# A comparison of outward shift of the neighbours and maximum shift of a host atom across point defects in crystals that contain selenium

Listed below are 13 point defects in crystals that contain selenium, each with its outward shift of the neighbours and maximum shift of a host atom, all calculated with PET-MAD-S 1.6+D3(BJ) as implemented in UPET 0.3.1.

```
crystal,crystal structure,defect,mean outward shift of neighbours (Å),max. shift of a host atom (Å)
SiSe2,Ibam,"Se-on-Si antisite, cell of 36 atoms",0.1,0.645
K2Se,antifluorite,"Se vacancy, cell of 23 atoms",0.1,0.075
W2SeS3,P3m1,"Se-on-S antisite (site 2 of 3), cell of 24 atoms",0.0,0.027
ZnSnSe2,R3m,"Sn vacancy, cell of 27 atoms",0.0,0.208
ZrHf3Se2S6,Cm,"S-on-Se antisite (site 2 of 2), cell of 24 atoms",0.0,0.027
Bi2Sb2Te3Se3,–,"Se vacancy (site 2 of 3), sheet, cell of 19 atoms",-0.1,0.199
BiSb3Te3Se3,Pm,"Te vacancy (next to 1 Bi and 2 Sb), cell of 39 atoms",-0.1,0.644
Sc2Sb4Te3Se6,Cm,"Se vacancy (site 5 of 6), cell of 29 atoms",-0.2,1.314
NaCuSe,Cmme,"Se vacancy, +0.8% biaxial strain in the (110) plane, cell of 23 atoms",-0.3,1.192
Sn2SeS3,Imm2,"Sn vacancy (next to 5 S and 1 Se), cell of 23 atoms",-0.3,2.212
Zn6SeS5,P3m1,"S vacancy (site 3 of 5), cell of 35 atoms",-0.4,0.665
Zn2TeSe,P3m1,"Te vacancy, cell of 35 atoms",-0.4,0.771
In2TeSe,P3m1,"In vacancy (site 3 of 4), cell of 31 atoms",-0.6,1.226
```

In general, the outward shift of the neighbours decreases as the maximum shift of a host atom increases, although the correspondence is not strict. One departure concerns the Se vacancy in Sc2Sb4Te3Se6 and the S vacancy in Zn6SeS5. With a maximum shift of a host atom of 1.314 Å, the Se vacancy in Sc2Sb4Te3Se6 exceeds the S vacancy in Zn6SeS5 (0.665 Å), while its outward shift of the neighbours, at -0.2 Å, is larger than that of the S vacancy in Zn6SeS5, at -0.4 Å.